The data set contains 8 crystals of space group Pa-3. For each, the mean nearest-neighbour distance and bulk modulus were calculated with PBEsol, using VASP.

| crystal | mean nearest-neighbour distance (Å) | bulk modulus (GPa) |
|---|---|---|
| PdP2 | 2.25 | 161 |
| OsS2 | 2.28 | 221 |
| ZnSe2 | 2.46 | 68 |
| CoSb2 | 2.54 | 112 |
| RuSe2 | 2.46 | 161 |
| PdSb2 | 2.67 | 103 |
| SiSb2 | 2.75 | 64 |
| IrO2 | 2.00 | 329 |

The bulk modulus ranges from 64 GPa for SiSb2 to 329 GPa for IrO2. A larger mean nearest-neighbour distance goes, for most of the crystals, with a lower bulk modulus. The tendency does not hold for CoSb2 and ZnSe2. Although the mean nearest-neighbour distance of CoSb2 is larger (2.54 Å compared with 2.46 Å), its bulk modulus, 112 GPa, is higher than that of ZnSe2, 68 GPa. The 3 crystals that contain antimony have a mean bulk modulus of 93 GPa, compared with 188 GPa for the others.